For 9 films that contain cadmium, the work function, band gap and mean nearest-neighbour distance were computed with PBEsol. The program used was GPAW. The table summarises the results.

| crystal | crystal structure | film | work function (eV) | band gap (eV) | mean nearest-neighbour distance (Å) |
|---|---|---|---|---|---|
| SrCaCdPt2(010) | Imm2 | 5.8 Å | 3.51 | 0.00 | 2.727 |
| Li2CdGe(110) | Heusler | 6.7 Å | 3.97 | 0.00 | 2.683 |
| AlCd(10-10) | R-3m | 5.1 Å | 4.04 | 0.00 | 2.745 |
| Ca2MgCdSi2(11-20) | – | 9 Å, Cd at the surface | 4.05 | 0.00 | 2.798 |
| In2CdSn3(010) | – | 10 Å, Cd at the surface | 4.08 | 0.00 | 3.054 |
| Zn2Al10Cd3(100) | – | 7 Å, Zn at the surface | 4.23 | 0.00 | 2.729 |
| MgCdSe2(11-20) | R-3m | 5.9 Å | 4.60 | 0.00 | 2.687 |
| Cd2TeSe(110) | – | 8 Å, Te at the surface | 4.75 | 0.00 | 2.775 |
| CdSe(110) | rock salt | 9.9 Å | 4.92 | 0.00 | 2.724 |

- Of the crystals in the table, In2CdSn3(010) has the largest mean nearest-neighbour distance, 3.054 Å, and Li2CdGe(110) has the smallest, 2.683 Å.
- If we compare mean nearest-neighbour distance and work function, no consistent pattern emerges in this set.
- The crystals SrCaCdPt2(010) and Zn2Al10Cd3(100) agree closely in mean nearest-neighbour distance (2.727 Å against 2.729 Å) but differ markedly in work function (3.51 eV against 4.23 eV).